## Table of band gaps for crystals of space group R-3c

The table lists band gaps for 7 crystals of space group R-3c, calculated with revPBE in Quantum ESPRESSO 7.5. The geometries were taken from an earlier relaxation with PBEsol. The mean atomic mass is fixed by the chemical formula rather than computed.

```
crystal   mean atomic mass (u)  band gap (eV)
Ti2O3                     28.7          0.000
Fe2O3                     31.9          0.000
Ga2O3                     37.5          2.906
LaCrO3                    47.8          1.500
LaFeO3                    48.6          0.711
In2O3                     55.5          1.301
Mn2FeTe3                  91.4          0.000
```

Sorting the crystals by band gap leaves the mean atomic masses without a clear trend.